# Calculated formation energy and density, crystals that contain hafnium

For 8 crystals that contain hafnium, the formation energy and density were calculated with LDA using VASP. The results are tabulated below. Mean atomic mass was not a result of the runs. It was worked out from each formula.

```
crystal     structure  mean atomic mass (u)  formation energy (eV/atom)  density (g/cm³)
BaCaHf2O6          Pm                  63.0                      −3.734            7.637
Sr2HfRuO6      P4/mcc                  55.1                      −3.001            7.397
HfGe3O8          C2/m                  43.7                      −2.497            7.317
ZrHfTaN3         P3m1                  82.1                      −1.917           12.403
HfSe2          P2_1/c                 112.1                      −1.239            8.569
Zr2HfMoSi4         Pm                  71.2                      −0.766            7.392
HfTiGe2          Amm2                  92.9                      −0.548            9.379
Hf2Be2AlSb      P-6m2                  87.3                      −0.231            9.218
```

The highest formation energy in the table was found for Hf2Be2AlSb, at −0.231 eV/atom. The lowest formation energy was that of BaCaHf2O6, at −3.734 eV/atom. In most cases, a crystal with a higher mean atomic mass also showed a higher formation energy.

BaCaHf2O6 and HfGe3O8 were one exception. Although BaCaHf2O6 had the higher mean atomic mass (63.0 u, against 43.7 u for HfGe3O8), its formation energy of −3.734 eV/atom was lower than the −2.497 eV/atom of HfGe3O8. For the 3 crystals that contain oxygen, the mean formation energy came to −3.077 eV/atom. For the remaining crystals it came to −0.940 eV/atom.